Each row is one of 11 crystals that contain nitrogen. The columns hold the elastic constant C11 and Debye temperature. We calculated them in UPET with PET-MAD-S 1.6.

| crystal | C11 (GPa) | elastic Debye temperature (K) |
|---|---|---|
| SrLiN (P4_2/mmc) | 115.08 | 384.97 |
| Zr2N2O (I4/mmm) | 171.11 | 389.54 |
| ZrBN2Cl (I-4m2) | 172.42 | 412.31 |
| CaPdBN (P4/nmm) | 177.54 | 485.41 |
| YGaN2 (P3m1) | 187.49 | 377.49 |
| HfVSiN (R3m) | 240.89 | 432.59 |
| YScInN3 (I4mm) | 344.02 | 595.93 |
| Zr2HfTa2N5 (R-3m) | 381.54 | 458.00 |
| Ti4CN2 (I4/mmm) | 428.08 | 780.74 |
| Ti4WC2N3 (R3m) | 437.93 | 681.22 |
| ZrHf3Nb4N8 (P-6m2) | 485.63 | 613.10 |

Crystals with a higher Debye temperature tend to have a higher elastic constant C11 as well. Take Zr2N2O and YGaN2. The Debye temperature of Zr2N2O is higher, 389.54 K against 377.49 K. But its elastic constant C11 is lower, 171.11 GPa against 187.49 GPa. CaPdBN and HfVSiN are another exception. CaPdBN has the higher Debye temperature (485.41 K against 432.59 K). Yet its elastic constant C11 is lower: 177.54 GPa against 240.89 GPa. Among the crystals that contain hafnium, 3 in all, the mean elastic constant C11 is 369.35 GPa. Among the others it is 254.21 GPa.